Calculated volume per atom and density of crystals that contain nitrogen

Here are the calculated volume per atom and density of 13 crystals that contain nitrogen. Method: SevenNet-0, run in SevenNet. Unlike the other columns, the mean atomic mass follows directly from the formula.

| crystal | mean atomic mass (u) | volume per atom (Å³) | density (g/cm³) |
|---|---|---|---|
| WMo7N8 (P2/m) | 60.47 | 10.22 | 9.8 |
| W2MoN3 (P-6m2) | 84.28 | 10.40 | 13.5 |
| YAl3N4 (Pm-3m) | 28.23 | 10.81 | 4.3 |
| Zr2Nb4C3N3 (P3m1) | 52.68 | 11.65 | 7.5 |
| YScAlN3 (Imm2) | 33.81 | 11.78 | 4.8 |
| Hf3CN2 (C2/m) | 95.92 | 11.96 | 13.3 |
| YSc2InN4 (I4/mmm) | 43.71 | 12.82 | 5.7 |
| Zr3Sn3N8 (R-3m) | 52.99 | 13.64 | 6.5 |
| AlBSbN (P3m1) | 43.39 | 14.02 | 5.1 |
| ScIn3N4 (Pm) | 55.68 | 15.68 | 5.9 |
| MgCdNF (P3m1) | 42.43 | 15.83 | 4.5 |
| AlGaAsN (Pmm2) | 46.41 | 16.37 | 4.7 |
| Sr2SiN2Cl2 (C2/m) | 43.18 | 23.06 | 3.1 |

The highest density is found for W2MoN3 (13.5 g/cm³), the lowest density for Sr2SiN2Cl2 (3.1 g/cm³). Crystals with a higher mean atomic mass mostly have a higher density as well. Compare ScIn3N4 and Zr2Nb4C3N3. ScIn3N4 has a higher mean atomic mass (55.68 u, against 52.68 u for Zr2Nb4C3N3), but a lower density (5.9 g/cm³, against 7.5 g/cm³). Although its atoms are heavier, ScIn3N4 is less dense than Zr2Nb4C3N3. Its volume per atom is 15.68 Å³, against 11.65 Å³ for Zr2Nb4C3N3. Since density is mass per atom over volume per atom, this explains it. For the 4 crystals that contain aluminium, the density averages 4.7 g/cm³. The remaining crystals average 7.8 g/cm³.